This table holds calculated basal-plane phonon-limited electron mobility at 300 K, basal-plane phonon-limited hole mobility at 300 K and volume per atom for 6 crystals of space group P3m1. The method was PBEsol, run in Quantum ESPRESSO. Mobilities combine HSE06 bands (VASP) with GGA electron–phonon couplings (Quantum ESPRESSO).

| crystal | basal-plane phonon-limited electron mobility at 300 K (cm²/(V s)) | basal-plane phonon-limited hole mobility at 300 K (cm²/(V s)) | volume per atom (Å³) |
|---|---|---|---|
| ZnCdSeS | 515.0 | 59.27 | 23.43 |
| AlB2PN2 | 136.0 | 123.00 | 9.50 |
| GaBP2 | 467.1 | 754.87 | 15.57 |
| MgCdS2 | 266.5 | 22.48 | 23.67 |
| AlBPN | 285.3 | 254.05 | 11.43 |
| MgZnSe2 | 481.3 | 41.83 | 24.18 |

Crystals with a larger volume per atom tend to have a lower basal-plane phonon-limited hole mobility at 300 K. The rule is not strict. GaBP2 and AlB2PN2 break the pattern. With 15.57 Å³ against 9.50 Å³, GaBP2 has the larger volume per atom. Its basal-plane phonon-limited hole mobility at 300 K of 754.87 cm²/(V s) is higher than the 123.00 cm²/(V s) of AlB2PN2. Of all the crystals here, MgZnSe2 has the largest volume per atom: 24.18 Å³. At the other end sits AlB2PN2, with 9.50 Å³. Split the table in two. The 3 crystals that contain boron have a mean volume per atom of 12.17 Å³. The others have a mean of 23.76 Å³.